This table contains 15 crystals that contain nitrogen and their density, formation energy and volume per atom, each calculated with PBEsol in VASP.

```
crystal       structure  density (g/cm³)  formation energy (eV/atom)  volume per atom (Å³)
LiAgH4N2           Fdd2             2.46                       -0.27                 12.39
Li6Br3N           P-3m1             3.09                       -1.18                 15.89
YTi2AlN4          P-42m             4.34                       -1.36                 12.81
Sr6TeCN2         P4/mmm             4.55                       -0.40                 25.33
Si5PbN8             I-4             5.09                       -0.71                 10.70
Rb2Zr2Au2PN3       Fmm2             5.46                       -0.55                 24.95
Ti4VN5             R-3m             5.68                       -1.80                  9.13
GePbN2O              Cm             6.54                       -0.02                 16.44
Sr2AuN             Cmcm             7.03                       -0.66                 22.80
Ag6Br3N           Fm-3m             7.04                        0.23                 21.24
Zr2TiMoN4          P2/m             7.45                       -1.55                 10.66
Au2IN3             R-3m             9.47                        1.14                 16.45
TaNb2CN2           I4mm            10.52                       -1.01                 10.70
Hf5WN6           P4/mmm            14.47                       -1.65                 11.10
Ta6CN2             P312            15.67                       -0.94                 13.25
```

The volume per atom ranges from 9.13 Å³ for Ti4VN5 to 25.33 Å³ for Sr6TeCN2. In most cases, a larger volume per atom goes with a higher formation energy. The tendency does not hold for Sr6TeCN2 and Au2IN3. The volume per atom of Sr6TeCN2 is larger, 25.33 Å³ against 16.45 Å³, but its formation energy, -0.40 eV/atom, is lower than that of Au2IN3, 1.14 eV/atom. Averaged over the 3 crystals that contain gold, the volume per atom is 21.40 Å³, against 14.14 Å³ for the rest.